# Calculated transverse speed of sound, Poisson's ratio, bulk modulus and shear modulus of crystals that contain nitrogen

For each of 12 crystals that contain nitrogen, the transverse speed of sound, Poisson's ratio, bulk modulus and shear modulus were calculated with MACE-MPA-0 using MACE and are given in the table below.

```
crystal     structure  transverse speed of sound (km/s)  Poisson's ratio  bulk modulus (GPa)  shear modulus (GPa)
Al2In2Sb3N       Cmm2                               1.7            0.368                  54                15.60
Al3InSb3N         R3m                               1.9            0.378                  63                16.93
Ta3Nb2VN3          Cm                               3.0            0.335                 274               101.96
Hf2TiNb2N5       Immm                               3.2            0.327                 256               100.09
TaNb2VC2N2         Pm                               3.5            0.344                 318               110.25
Al5InP4N2          Pm                               3.7            0.311                  98                42.34
Zr2TiNbN4        Pmmm                               4.1            0.314                 270               114.89
YAl4Ga3N8          Cm                               4.1            0.300                 162                75.03
Y3Sc2GaN6        C2/m                               4.2            0.268                 171                93.95
MnMoN2          P-6m2                               4.6            0.238                 267               169.06
TiVN2           P-3m1                               5.0            0.297                 299               140.44
AlB2PN2         I-4m2                               5.3            0.257                 156                90.65
```

The shear modulus ranges from 15.60 GPa for Al2In2Sb3N to 169.06 GPa for MnMoN2. The bulk modulus and the shear modulus tend to rise together. Where the bulk modulus is higher, the shear modulus is mostly higher.

Compare TaNb2VC2N2 and MnMoN2. The bulk modulus is 318 GPa for TaNb2VC2N2 and 267 GPa for MnMoN2, and the shear modulus is 110.25 GPa for TaNb2VC2N2 and 169.06 GPa for MnMoN2. The crystal with the higher bulk modulus thus has the lower shear modulus, against the tendency. Averaged over the 3 crystals that contain indium, the shear modulus is 24.96 GPa. Over the remaining crystals it is 110.70 GPa.